# Computed gap between filled and empty levels and maximum atomic spin moment for point defects in crystals that contain silicon

Computed with HSE06 (VASP 6.6.1): gap between filled and empty levels and maximum atomic spin moment for 10 point defects in crystals that contain silicon.

```
crystal   crystal structure                                      defect  gap between filled and empty levels (eV)  max. spin moment of an atom (μB)
SiO2                 P3_221                   V-doped, cell of 27 atoms                                      2.96                              0.93
Si5GeN8                 I-4  N vacancy (next to 3 Si), cell of 27 atoms                                      1.15                              0.22
SiC             zinc blende                                     6.25% V                                      1.10                              1.02
SiN2                   Pa-3                  Rh-doped, cell of 48 atoms                                      1.00                              0.58
Ni2SiO4              spinel                  Pt-doped, cell of 28 atoms                                      2.29                              1.74
Y2Si2O7                C2/m                  Fe-doped, cell of 33 atoms                                      2.09                              3.38
ZnSiO3                  R3m                                     16.7% N                                      1.64                              0.58
BaSi2                  Pnma                  Au-doped, cell of 48 atoms                                      0.61                              0.08
Si3Sn3N8                 C2  Sn vacancy (site 2 of 2), cell of 27 atoms                                      1.46                              0.59
Sc2Si2O7               C2/m                  Mn-doped, cell of 33 atoms                                      3.15                              3.79
```

Mn-doped Sc2Si2O7 has the largest gap between filled and empty levels (3.15 eV), Au-doped BaSi2 the smallest (0.61 eV). The maximum atomic spin moment and the gap between filled and empty levels tend to move together: larger maximum atomic spin moment, larger gap between filled and empty levels. Compare SiC with 6.25% V and ZnSiO3 with 16.7% N: the maximum atomic spin moment of SiC with 6.25% V is larger (1.02 μB against 0.58 μB), while its gap between filled and empty levels is smaller (1.10 eV against 1.64 eV). The gap between filled and empty levels averages 2.43 eV over the 5 crystals that contain oxygen and 1.06 eV over the rest.